### The minimum direct gaps of crystals of space group P6_3/mmc

We calculated the minimum direct gaps of 6 crystals of space group P6_3/mmc. The calculations used PBE and were run in CP2K 2026.2. Before these calculations, the structures had been relaxed with rev-vdW-DF2. Unlike the other columns, the mean atomic mass was not calculated. It is taken from the formula.

| crystal | minimum direct gap (eV) | mean atomic mass (u) |
|---|---|---|
| WTe2 | 1.0 | 146.3 |
| WSe2 | 1.5 | 113.9 |
| WS2 | 1.8 | 82.7 |
| MoTe2 | 1.0 | 117.0 |
| BN | 3.5 | 12.4 |
| WO2 | 1.6 | 71.9 |

Down the group, the minimum direct gap changes direction along the way: WO2 1.6 eV, WS2 1.8 eV, WSe2 1.5 eV, WTe2 1.0 eV. As a tendency, the mean atomic mass is lower in crystals whose minimum direct gap is larger. Compare WS2 with WO2. The minimum direct gap is 1.8 eV for WS2 and 1.6 eV for WO2. The mean atomic mass is 82.7 u for WS2 and 71.9 u for WO2, so it is higher for the crystal with the larger minimum direct gap.